We start with 9 crystals that contain palladium. Their Poisson's ratio, longitudinal speed of sound, mean nearest-neighbour distance and transverse speed of sound were calculated with PET-OMat-S in UPET, and the table shows the results.

```
crystal	structure	Poisson's ratio	longitudinal speed of sound (km/s)	mean nearest-neighbour distance (Å)	transverse speed of sound (km/s)
Pd5Pt3W4	C2	0.32	4.718	2.74	2.44
FePd6Pt	Cmcm	0.32	4.070	2.73	2.11
Pd2Ir7	P-31m	0.28	4.946	2.71	2.72
Cu2PdSn	Pmn2_1	0.36	4.225	2.71	1.97
MnNi2Pd2Pt3	Cmmm	0.32	4.188	2.70	2.17
AlPd3	I4/mcm	0.37	4.741	2.58	2.16
FeNiPdPt	R3m	0.33	4.684	2.56	2.35
PdPtGe	I-4m2	0.38	4.121	2.55	1.79
Ni3PdSi2Ge2	Pm	0.33	5.374	2.35	2.69
```

The transverse speed of sound ranges from 1.79 km/s for PdPtGe up to 2.72 km/s for Pd2Ir7. As a rule, though not without exceptions, the crystals whose transverse speed of sound is higher also have a higher longitudinal speed of sound. Look at FeNiPdPt and AlPd3 to see that the rule is not strict: FeNiPdPt has a higher transverse speed of sound (2.35 km/s against 2.16 km/s), but a lower longitudinal speed of sound (4.684 km/s against 4.741 km/s).